For 11 crystals of two elements, the density of states near the Fermi level and net spin moment per atom were calculated with PW91 using FLEUR. The results are given in the table below. These calculations were performed on structures previously relaxed with PBE.

```
crystal	structure	DOS within 0.2 eV of the Fermi level (states/eV per atom)	net moment per atom (μB)
Co3W	P6_3/mmc	0.71	0.202
FeCo	CsCl type	0.72	2.241
FeAu3	C2/m	0.72	0.774
FePd3	Cu3Au type	0.84	1.061
Fe3Ni5	Pmm2	0.99	1.371
Co3Pd	P-6m2	1.02	1.377
InNi3	Cu3Au type	1.06	0.150
Co3Cu	Cu3Au type	1.09	1.294
Fe3Pt	Cu3Au type	1.13	2.120
FeN	rock salt	1.31	1.071
Ni3Pd	C2/m	1.65	0.587
```

The density of states near the Fermi level and the net spin moment per atom did not show any consistent trend with respect to each other in this set. A similar density of states near the Fermi level did not imply a similar net spin moment per atom: Co3W (0.71 states/eV per atom) and FeCo (0.72 states/eV per atom) had values of net spin moment per atom of 0.202 μB and 2.241 μB, respectively. The largest net spin moment per atom in the set belonged to FeCo, at 2.241 μB, while InNi3 had the smallest net spin moment per atom, at 0.150 μB.